# Calculated effective hole mass, effective electron mass and minimum direct gap of crystals of space group Cmmm

The table below lists the effective hole mass, effective electron mass and minimum direct gap of 11 crystals of space group Cmmm, as they were calculated with mBJ in VASP. All structures used here had first been relaxed with r2SCAN.

```
crystal,hole mass (mₑ),electron mass (mₑ),minimum direct gap (eV)
InPO4,1.89,0.330,3.0
BiVO4,0.24,0.663,0.5
SiGe2SnO8,1.76,0.325,3.6
VInO4,2.19,1.169,1.6
TaInO4,2.25,0.959,4.1
NbBiO4,0.41,0.716,2.0
NbInO4,2.24,0.990,3.1
Hf2GeSnO8,2.15,0.413,3.7
Ca2Cl2O,2.30,1.152,5.1
InAsO4,1.88,0.285,2.1
ZrGeO4,1.98,0.505,2.9
```

As a tendency, the minimum direct gap increased along with the effective hole mass across the table. One exception was VInO4: its effective hole mass was larger than that of SiGe2SnO8 (2.19 mₑ against 1.76 mₑ), yet its minimum direct gap, 1.6 eV, was smaller than the 3.6 eV of SiGe2SnO8. The values of the minimum direct gap spanned the range between BiVO4, with 0.5 eV, and Ca2Cl2O, with 5.1 eV.